Below are the lattice parameter c and density of 13 crystals of the NiAs type, all calculated with r2SCAN using the unnamed code.

```
crystal  c (Å)  density (g/cm³)
AuBi     5.593            13.14
PtTe     5.611            12.23
HfTe     7.883            10.93
LiAu     5.374             9.17
SnPb     7.339             8.49
NbSe     6.989             8.00
NbCu     4.684             7.96
VO       5.661             6.44
ZnSe     6.129             6.32
BeTe     6.035             5.84
AlCu     8.129             5.68
AlSn     5.533             5.15
TiP      5.932             4.13
```

Across the table, the lattice parameter c and the density vary without a clear pattern between them.